Table of band gap and effective electron mass: crystals that contain oxygen

Below are calculated values of the band gap and effective electron mass for 7 crystals that contain oxygen. The method throughout was PBE, run in SIESTA 5.4.2. Before these calculations, all structures were relaxed with PBEsol. The mean atomic mass is not a calculated result. It follows directly from the formula.

| crystal | structure | band gap (eV) | mean atomic mass (u) | electron mass (mₑ) |
|---|---|---|---|---|
| Mg2Al3InO8 | R-3m | 3.57 | 26.60 | 0.35 |
| BaCaHf2O6 | P4/mmm | 3.61 | 63.04 | 0.47 |
| HfSi2GeO8 | Pmm2 | 2.67 | 36.27 | 0.40 |
| ZrGeO4 | R-3m | 1.68 | 37.98 | 0.45 |
| SiGeO4 | I-4m2 | 3.29 | 27.45 | 0.43 |
| La2YAlO6 | P4/mmm | 1.80 | 48.97 | 0.66 |
| Sr3TaIn3Si2O14 | P321 | 2.98 | 46.45 | 0.47 |

For band gap, the extremes are BaCaHf2O6 at 3.61 eV and ZrGeO4 at 1.68 eV, the former being the largest and the latter the smallest in the set. As far as this table goes, knowing the effective electron mass of a crystal tells one little about its band gap. As is usual with PBE, the band gaps here are likely smaller than measured ones.